## Mean nearest-neighbour distance and band gap across crystals that contain silver

For 8 crystals that contain silver I calculated the mean nearest-neighbour distance and band gap with TPSSh, using VASP, and collected the results in the table below. The mean atomic mass is listed for reference. It is fixed by the composition, not computed.

```json
[
  {"crystal": "GaAgO2", "structure": "R-3m", "mean nearest-neighbour distance (Å)": 2.03, "band gap (eV)": 1.5, "mean atomic mass (u)": 52.40},
  {"crystal": "AlCd2AgS4", "structure": "I-42m", "mean nearest-neighbour distance (Å)": 2.38, "band gap (eV)": 2.2, "mean atomic mass (u)": 60.99},
  {"crystal": "AlCd2AgSe4", "structure": "I-42m", "mean nearest-neighbour distance (Å)": 2.51, "band gap (eV)": 1.6, "mean atomic mass (u)": 84.44},
  {"crystal": "Mg2InAgSe4", "structure": "I-42m", "mean nearest-neighbour distance (Å)": 2.60, "band gap (eV)": 2.0, "mean atomic mass (u)": 73.40},
  {"crystal": "CaMgInAgSe4", "structure": "I-4", "mean nearest-neighbour distance (Å)": 2.63, "band gap (eV)": 2.1, "mean atomic mass (u)": 75.37},
  {"crystal": "GaAgTe2", "structure": "I-42d", "mean nearest-neighbour distance (Å)": 2.68, "band gap (eV)": 1.0, "mean atomic mass (u)": 108.20},
  {"crystal": "NaGa2AgTe4", "structure": "I-4", "mean nearest-neighbour distance (Å)": 2.71, "band gap (eV)": 1.4, "mean atomic mass (u)": 97.59},
  {"crystal": "AlCd2AgTe4", "structure": "I-42m", "mean nearest-neighbour distance (Å)": 2.71, "band gap (eV)": 1.6, "mean atomic mass (u)": 108.76}
]
```

Looking down the columns, crystals with a larger mean nearest-neighbour distance usually also show a higher mean atomic mass. Compare Mg2InAgSe4 with AlCd2AgSe4. Although Mg2InAgSe4 has the larger mean nearest-neighbour distance, 2.60 Å against 2.51 Å, its mean atomic mass of 73.40 u is lower than that of AlCd2AgSe4, 84.44 u.

A word of caution: this kind of calculation says nothing about whether each crystal can actually be made, and some are known only on paper.